Table of effective hole mass and elastic constant C11 for crystals of space group P-42m

The following table holds calculated effective hole mass and elastic constant C11 for 8 crystals of space group P-42m. We run all calculations with PBEsol in VASP 6.6.1.

| crystal | hole mass (mₑ) | C11 (GPa) |
|---|---|---|
| YGa2InN4 | 1.66 | 184.00 |
| ScAlB2N4 | 1.48 | 303.97 |
| Y2ScGaN4 | 1.35 | 174.23 |
| Y2ScAlN4 | 1.23 | 180.53 |
| Li2HgI4 | 0.59 | 15.97 |
| Ag2HgI4 | 0.44 | 20.03 |
| Zn4TeSe2S | 0.23 | 87.59 |
| AlGaB2As4 | 0.20 | 149.54 |

The elastic constant C11 ranges from 15.97 GPa for Li2HgI4 to 303.97 GPa for ScAlB2N4. Crystals with a larger effective hole mass mostly have a higher elastic constant C11 as well.

One departure is seen for Li2HgI4, whose effective hole mass of 0.59 mₑ is larger than the 0.20 mₑ of AlGaB2As4, while its elastic constant C11 of 15.97 GPa is lower than the 149.54 GPa of AlGaB2As4. The 4 crystals that contain nitrogen have a mean elastic constant C11 of 210.68 GPa, the others one of 68.28 GPa.